Calculations with HSE06@PBE in GPAW supplied the band gaps of the 17 crystals of three elements shown in the table. The crystal structures were relaxed beforehand with LDA. The mean atomic mass is determined by the formula and is independent of the calculations.

```
crystal   structure  mean atomic mass (u)  band gap (eV)
GaNO4        P3_121                    25          6.200
SnC2O6         C222                    27          3.745
Si2SnO6        C222                    30          5.283
HfSi5N8          Pm                    31          4.436
SnSiO4         Cmmm                    35          4.320
SnSiO4      P-42_1m                    35          4.184
Ga3AlN4        P3m1                    37          3.841
Mg2SeS          R3m                    40          3.794
MoTeO6       P4/mmm                    40          2.073
GaSbO4       P3_121                    43          3.846
Li2LuCl5       I4/m                    46          6.405
Ga2InN3        P3m1                    49          1.694
Zn5Cd3O8       Amm2                    50          1.711
Na2ICl         R-3m                    52          4.223
LiBiO3         R-3c                    53          1.875
ZrHfO4       I4_1/a                    56          6.249
W2Pb3O9        R-3c                    81          4.122
```

In these crystals, the mean atomic mass and the band gap do not appear to be related in any clear way.